### Calculated density and volume per atom of crystals of two elements

The density and volume per atom of 14 crystals of two elements were calculated with PBE+D3(BJ) in VASP and are tabulated below. Unlike the other quantities, the mean atomic mass is taken from the formula rather than calculated.

| crystal | density (g/cm³) | mean atomic mass (u) | volume per atom (Å³) |
|---|---|---|---|
| BiSe (rock salt) | 8.52 | 143.98 | 28.07 |
| Au2S3 (P-3m1) | 8.78 | 98.02 | 18.54 |
| CsCl (CsCl type) | 3.99 | 84.18 | 35.04 |
| WS2 (R-3m) | 7.93 | 82.65 | 17.30 |
| TaS2 (CdI2 type) | 7.33 | 81.69 | 18.50 |
| SiSe2 (Ibam) | 3.81 | 62.01 | 27.02 |
| YS (rock salt) | 4.92 | 60.48 | 20.42 |
| LiSe2 (fluorite) | 4.88 | 54.96 | 18.72 |
| GeCl2 (P6_3/mmc) | 2.78 | 47.84 | 28.60 |
| VSi2 (P6_222) | 4.84 | 35.70 | 12.25 |
| SiO2 (P-6m2) | 3.58 | 20.03 | 9.28 |
| TiH2 (I4/mmm) | 4.02 | 16.63 | 6.87 |
| CaB6 (Pm-3m) | 2.50 | 14.99 | 9.97 |
| MgH2 (fluorite) | 1.71 | 8.77 | 8.51 |

A larger volume per atom tends to go with a higher mean atomic mass. GeCl2 departs from this: its volume per atom is larger than that of Au2S3 (28.60 Å³ against 18.54 Å³), yet its mean atomic mass is lower (47.84 u against 98.02 u).